The band gap and ionisation energy of films with (001) faces

The table lists 12 films with (001) faces with their band gap and ionisation energy. All values were calculated with r2SCAN+rVV10 in VASP. Before these calculations, the structures had been relaxed with PBE.

```
crystal       crystal structure                   film  band gap (eV)  ionisation energy (eV)
SnO2(001)                rutile                  8.1 Å           0.86                   6.755
PbTe(001)             rock salt                 16.4 Å           1.15                   4.823
KSbS2(001)                 C2/c                  8.9 Å           1.64                   4.846
TiO2(001)              I4_1/amd                 12.1 Å           1.71                   6.514
GeO2(001)              P4_12_12                 11.0 Å           2.29                   8.455
MgTi2O5(001)               Cmcm                 15.2 Å           2.61                   6.435
Ba2SnO4(001)             I4/mmm                 20.2 Å           2.79                   3.894
ZrTiO4(001)                P2_1                 15.4 Å           2.98                   4.415
MgS(001)              rock salt                 15.7 Å           3.40                   5.786
SiO2(001)                     –  7 Å, O at the surface           4.07                   8.423
TiGe2O6(001)                 C2                 17.6 Å           4.46                   8.529
Cs2CdF4(001)             I4/mmm                 22.3 Å           4.62                   5.863
```

The data give no clear trend between the ionisation energy and the band gap. At the top of the range in band gap is Cs2CdF4(001), with 4.62 eV. At the bottom is SnO2(001), with 0.86 eV.